### Computed change in volume per atom and gap between filled and empty levels of germanium-doped crystals that contain carbon

Here you find 6 germanium-doped crystals that contain carbon. For each of them, the change in volume per atom and gap between filled and empty levels were calculated with GFN1-xTB in tblite 0.8.0, and the table shows the results.

| crystal | crystal structure | defect | change in volume (%) | gap between filled and empty levels (eV) |
|---|---|---|---|---|
| SiC7 | P-43m | Ge-doped, cell of 32 atoms | 5.7 | 3.25 |
| C | diamond | Ge-doped, cell of 54 atoms | 3.9 | 5.56 |
| Si5PbC6 | Cm | Ge-doped, cell of 24 atoms | 0.6 | 1.70 |
| Si4SnC5 | P3m1 | Ge-doped, cell of 30 atoms | 0.5 | 2.01 |
| Si5SnC6 | Cm | Ge-doped, cell of 36 atoms | 0.4 | 2.59 |
| Si3SnC4 | R3m | Ge-doped, cell of 32 atoms | −0.5 | 1.69 |

On the whole, the change in volume per atom rises with the gap between filled and empty levels: where the gap between filled and empty levels is larger, the change in volume per atom is mostly larger too. One exception is Ge-doped Si5SnC6, whose gap between filled and empty levels of 2.59 eV is larger than the 1.70 eV of Ge-doped Si5PbC6, whilst its change in volume per atom, 0.4 %, is smaller than 0.6 %.